The table lists formation energy, band gap and volume per atom for 10 crystals of space group Pm that contain tin. All values were calculated with r2SCAN in GPAW.

\begin{tabular}{lrrr}
\hline
crystal & formation energy (eV/atom) & band gap (eV) & volume per atom (Å³) \\
\hline
Si3SnPbC3 & 0.436 & 0.000 & 15.56 \\
Si2Ge3SnPbC & 0.313 & 0.000 & 22.70 \\
Si3Ge2SnC2 & 0.262 & 0.000 & 16.66 \\
Si11Sn5 & 0.173 & 0.000 & 24.24 \\
Si5Sn7 & 0.146 & 0.000 & 28.02 \\
Si5GeSn2 & 0.144 & 0.149 & 23.82 \\
Ge2SnN4 & 0.018 & 1.602 & 13.65 \\
K2GeSnI6 & -1.066 & 2.204 & 43.76 \\
K2GeSnBr6 & -1.352 & 3.075 & 35.08 \\
K2GeSnCl6 & -1.545 & 3.385 & 29.84 \\
\hline
\end{tabular}

- As a tendency, a larger band gap goes with a lower formation energy.
- The mean band gap is 2.888 eV among the 3 crystals that contain potassium. It is 0.250 eV among the others.
- Each step down the group in K2GeSnCl6 3.385 eV, K2GeSnBr6 3.075 eV, K2GeSnI6 2.204 eV brings a drop in the band gap.